# Data set of elastic constant C33, shear modulus and Debye temperature for crystals of three elements

Each row of the table is one of 10 crystals of three elements, and the columns give the elastic constant C33, shear modulus and Debye temperature. All values come from calculations with PET-OMat-S, run in UPET 0.3.1.

```
crystal   structure  C33 (GPa)  shear modulus (GPa)  elastic Debye temperature (K)
YAuS2          P3m1       61.1                11.25                         159.91
PtSnS4        P-4m2       68.1                27.87                         265.31
SmLuTe2        R-3m       74.5                22.26                         178.25
Al7As6P         R3m      139.8                40.89                         400.57
AlInP2         P3m1      145.2                37.97                         375.56
Al5NiRh4       P4/m      263.2                42.07                         335.08
NiCu2Ir        P3m1      295.5                76.78                         355.63
TiTa3N2        P3m1      399.5                89.93                         372.16
HfTi5O6         P-6      412.8               142.43                         694.55
TaVC2        P4/mmm      630.5               190.31                         651.57
```

There is a tendency, with some exceptions, for the elastic constant C33 to be higher in crystals where the shear modulus is higher. Compare PtSnS4 with SmLuTe2. Although PtSnS4 has the higher shear modulus (27.87 GPa, against 22.26 GPa for SmLuTe2), its elastic constant C33 of 68.1 GPa is lower than the 74.5 GPa of SmLuTe2. TaVC2 has the highest shear modulus in this set, 190.31 GPa, while YAuS2 has the lowest, 11.25 GPa.